Crystals with the fluorite structure, density and mean nearest-neighbour distance

For 8 crystals with the fluorite structure, density and mean nearest-neighbour distance were calculated with SevenNet-l3i5 in SevenNet, and the table gives the results. Mean atomic mass needs no calculation and is derived from the formula.

<table>
<tr><th>crystal</th><th>mean atomic mass (u)</th><th>density (g/cm³)</th><th>mean nearest-neighbour distance (Å)</th></tr>
<tr><td>RhMo2</td><td>98.3</td><td>9.10</td><td>2.594</td></tr>
<tr><td>CoMo2</td><td>83.6</td><td>8.78</td><td>2.489</td></tr>
<tr><td>SnO2</td><td>50.2</td><td>7.36</td><td>2.227</td></tr>
<tr><td>LaH2</td><td>47.0</td><td>5.18</td><td>2.449</td></tr>
<tr><td>VO2</td><td>27.6</td><td>5.09</td><td>2.064</td></tr>
<tr><td>CO2</td><td>14.7</td><td>3.31</td><td>1.929</td></tr>
<tr><td>CaF2</td><td>26.0</td><td>3.10</td><td>2.387</td></tr>
<tr><td>CaH2</td><td>14.0</td><td>1.75</td><td>2.350</td></tr>
</table>

Crystals with a higher mean atomic mass mostly have a larger mean nearest-neighbour distance as well. SnO2 and CaF2 go against this tendency. The mean atomic mass of SnO2 is 50.2 u and that of CaF2 is 26.0 u, but the mean nearest-neighbour distance of SnO2, 2.227 Å, is smaller than that of CaF2, 2.387 Å.